### The minimum direct gap and density of crystals that contain sulfur

For this comparison I took 18 crystals that contain sulfur and calculated their minimum direct gap and density with optPBE-vdW, using VASP 6.6.1. Unlike the other values, the mean atomic mass comes straight from the chemical formula.

<table>
<tr><th>crystal</th><th>structure</th><th>mean atomic mass (u)</th><th>minimum direct gap (eV)</th><th>density (g/cm³)</th></tr>
<tr><td>CSO</td><td>R3m</td><td>20.02</td><td>4.769</td><td>1.54</td></tr>
<tr><td>CuCSN</td><td>R3m</td><td>30.41</td><td>2.533</td><td>2.85</td></tr>
<tr><td>AlS</td><td>P6_3/mmc</td><td>29.52</td><td>2.526</td><td>2.17</td></tr>
<tr><td>Ag2C2SN2O</td><td>Pm</td><td>39.48</td><td>2.332</td><td>3.57</td></tr>
<tr><td>CuCSN</td><td>P6_3mc</td><td>30.41</td><td>2.264</td><td>2.85</td></tr>
<tr><td>ZnS</td><td>wurtzite</td><td>48.72</td><td>2.019</td><td>3.96</td></tr>
<tr><td>ZnS</td><td>P6_3mc</td><td>48.72</td><td>1.993</td><td>3.96</td></tr>
<tr><td>ZnS</td><td>R3m</td><td>48.72</td><td>1.990</td><td>3.96</td></tr>
<tr><td>Au2C2SN2O</td><td>Pm</td><td>61.75</td><td>1.972</td><td>5.34</td></tr>
<tr><td>ZnS</td><td>P3m1</td><td>48.72</td><td>1.971</td><td>3.96</td></tr>
<tr><td>Zn3Be2Se4S</td><td>I-4m2</td><td>56.21</td><td>1.823</td><td>4.53</td></tr>
<tr><td>Hf3SeS5</td><td>R3</td><td>86.08</td><td>1.531</td><td>6.03</td></tr>
<tr><td>HgS</td><td>P3_221</td><td>116.33</td><td>1.437</td><td>7.31</td></tr>
<tr><td>Zr3SeS5</td><td>R3</td><td>56.99</td><td>1.310</td><td>3.92</td></tr>
<tr><td>Sn3SeS5</td><td>R3</td><td>66.16</td><td>1.244</td><td>4.42</td></tr>
<tr><td>SnS2</td><td>Fd-3m</td><td>60.94</td><td>1.151</td><td>4.15</td></tr>
<tr><td>ScGe2BiS5</td><td>R3m</td><td>62.17</td><td>0.482</td><td>4.31</td></tr>
<tr><td>PbS2</td><td>Fd-3m</td><td>90.44</td><td>0.261</td><td>5.51</td></tr>
</table>

The mean atomic mass and the minimum direct gap largely move against each other: the higher the one, the smaller the other, as a rule. The tendency does not hold for Hf3SeS5 compared with SnS2. Although the mean atomic mass of Hf3SeS5 is higher (86.08 u against 60.94 u), its minimum direct gap, 1.531 eV, is larger than the 1.151 eV of SnS2. Averaging the minimum direct gap gives 3.024 eV for the 3 crystals that contain oxygen and 1.636 eV for all the others.